# Table of Fermi velocity, density of states near the Fermi level and maximum atomic spin moment for a set of crystals that contain titanium

This table brings together the Fermi velocity, density of states near the Fermi level and maximum atomic spin moment of 8 crystals that contain titanium. The numbers come from calculations with PW91 in FLEUR. The crystal structures were relaxed beforehand with PBE. Unlike the other columns, the mean atomic mass is taken straight from the formula.

<table>
<tr><th>crystal</th><th>structure</th><th>mean atomic mass (u)</th><th>mean Fermi velocity (×10⁵ m/s)</th><th>DOS within 0.2 eV of the Fermi level (states/eV per atom)</th><th>max. spin moment of an atom (μB)</th></tr>
<tr><td>TiFeP</td><td>half-Heusler</td><td>45</td><td>1.872</td><td>1.548</td><td>0.233</td></tr>
<tr><td>NaTiS2</td><td>R-3m</td><td>34</td><td>2.605</td><td>0.554</td><td>0.505</td></tr>
<tr><td>TiAl2Co</td><td>P3m1</td><td>40</td><td>1.741</td><td>0.763</td><td>0.524</td></tr>
<tr><td>TiAlCoNi</td><td>P4mm</td><td>48</td><td>2.604</td><td>0.816</td><td>0.656</td></tr>
<tr><td>TiAg</td><td>CsCl type</td><td>78</td><td>3.029</td><td>0.906</td><td>0.713</td></tr>
<tr><td>TiCo</td><td>CsCl type</td><td>53</td><td>3.410</td><td>0.926</td><td>0.938</td></tr>
<tr><td>TiFeSb</td><td>half-Heusler</td><td>75</td><td>2.023</td><td>0.982</td><td>1.128</td></tr>
<tr><td>TiFeSn</td><td>half-Heusler</td><td>74</td><td>2.098</td><td>1.025</td><td>1.540</td></tr>
</table>

The maximum atomic spin moment and the mean atomic mass follow each other fairly well. A larger maximum atomic spin moment usually means a higher mean atomic mass. An exception to this trend shows up with TiFeSn and TiAg. Although TiFeSn has the larger maximum atomic spin moment of the two (1.540 μB against 0.713 μB), its mean atomic mass is lower, at 74 u against 78 u.